The table lists the volume per atom, Poisson's ratio and Young's modulus of 11 crystals of space group P-1, calculated with PET-OMat-S+D3(BJ) in UPET.

\begin{tabular}{lrrr}
\hline
crystal & volume per atom (Å³) & Poisson's ratio & Young's modulus (GPa) \\
\hline
Cd3Br4Cl2 & 28.053 & 0.30 & 23.2 \\
Sn3Se2S4 & 23.794 & 0.27 & 52.4 \\
H2C9S2Br2N2 & 14.184 & 0.24 & 23.1 \\
AlInAg2Cl8 & 23.862 & 0.31 & 22.1 \\
C8NCl4 & 15.969 & 0.26 & 16.8 \\
Bi4Sb2Te3Se4S2 & 28.789 & 0.28 & 46.3 \\
ZrHf2PtS8 & 20.716 & 0.24 & 73.0 \\
NbSeSBr2 & 24.601 & 0.25 & 40.9 \\
As2Se3S11 & 22.424 & 0.27 & 30.6 \\
MgZnBr3Cl & 25.005 & 0.29 & 30.0 \\
MnS2 & 15.608 & 0.23 & 82.4 \\
\hline
\end{tabular}

A larger volume per atom generally goes with a higher Poisson's ratio. Compare Bi4Sb2Te3Se4S2 with AlInAg2Cl8: the volume per atom is 28.789 Å³ and 23.862 Å³, so Bi4Sb2Te3Se4S2 has the larger volume per atom. The Poisson's ratio of Bi4Sb2Te3Se4S2 (0.28) is nevertheless lower than that of AlInAg2Cl8 (0.31).

The 7 crystals that contain sulfur have a mean Poisson's ratio of 0.25. The others have a mean of 0.29. Highest value of Poisson's ratio: AlInAg2Cl8, 0.31. Lowest value: MnS2, 0.23.